Overview of point defects in crystals that contain germanium with calculated change in volume per atom and distance to the site's neighbours

The values in this table come from SevenNet-l3i5 calculations in SevenNet 0.13.0 and cover the change in volume per atom and distance to the site's neighbours of 19 point defects in crystals that contain germanium.

| crystal | crystal structure | defect | change in volume (%) | mean distance to neighbours (Å) |
|---|---|---|---|---|
| Si3Ge7 | R3m | In-doped, cell of 30 atoms | 2.1 | 2.6259 |
| Si5Ge3 | R3m | Sb-doped, cell of 32 atoms | 1.7 | 2.5991 |
| Si7Ge | Amm2 | In-doped, cell of 32 atoms | 1.6 | 2.5535 |
| ThGeTe | I4/mmm | 10% Sn | 1.3 | 3.1474 |
| Ge | P6_3/mmc | Sn-doped, cell of 36 atoms | 1.2 | 2.6533 |
| Hf5GeN8 | Pm | 12.5% C | 1.1 | 2.0861 |
| Mg2GeSnO6 | R3 | Ga-doped, cell of 40 atoms | 0.8 | 2.0394 |
| Nb3Co3Si2Ge | P-6 | 16.7% Ga | 0.4 | 2.5888 |
| Ge3N4 | P6_3/m | 4.17% Ni | 0.2 | 1.8483 |
| SiGe13 | R3m | 7.69% Ga | 0.1 | 2.4792 |
| Mn3Ge | P6_3/mmc | 25% Ga | −0.2 | 2.5869 |
| SiGe | Imm2 | P-doped, −1.2% biaxial strain in the (110) plane, cell of 32 atoms | −0.3 | 2.3265 |
| ZrHfGe2O8 | I-4 | Si-doped, cell of 24 atoms | −1.6 | 1.6826 |
| Si5Ge4Sn3 | P3m1 | 16.7% Ga | −2.0 | 2.4925 |
| Ge2PbC3 | P3m1 | Al-doped, cell of 24 atoms | −2.1 | 1.9744 |
| Si10GeC | Cm | B-doped, cell of 36 atoms | −2.9 | 2.0634 |
| GeSn2C | Cm | B-doped, cell of 36 atoms | −3.8 | 1.5803 |
| Si2GeO6 | C2 | 25% B | −6.0 | 1.4706 |
| Si4GeSn2C5 | Cm | 25% B | −6.4 | 1.7646 |

Of all entries, In-doped Si3Ge7 reaches the largest change in volume per atom (2.1 %), while Si4GeSn2C5 with 25% B shows the smallest (−6.4 %). Where the distance to the site's neighbours is larger, the change in volume per atom is mostly larger too.

Counter to this tendency, the change in volume per atom of Mn3Ge with 25% Ga (−0.2 %) is smaller than that of Hf5GeN8 with 12.5% C (1.1 %), even though the distance to the site's neighbours of Mn3Ge with 25% Ga is larger (2.5869 Å vs 2.0861 Å). Si5Ge4Sn3 with 16.7% Ga and Ga-doped Mg2GeSnO6 also depart from the tendency: Si5Ge4Sn3 with 16.7% Ga has the larger distance to the site's neighbours (2.4925 Å against 2.0394 Å), yet its change in volume per atom is smaller (−2.0 % against 0.8 %). Among the 4 crystals that contain carbon, the mean change in volume per atom is −3.8 %, against 0.0 % for all other entries. The distance to the site's neighbours hardly separates Hf5GeN8 with 12.5% C (2.0861 Å) from B-doped Si10GeC (2.0634 Å), while the change in volume per atom does: 1.1 % against −2.9 %.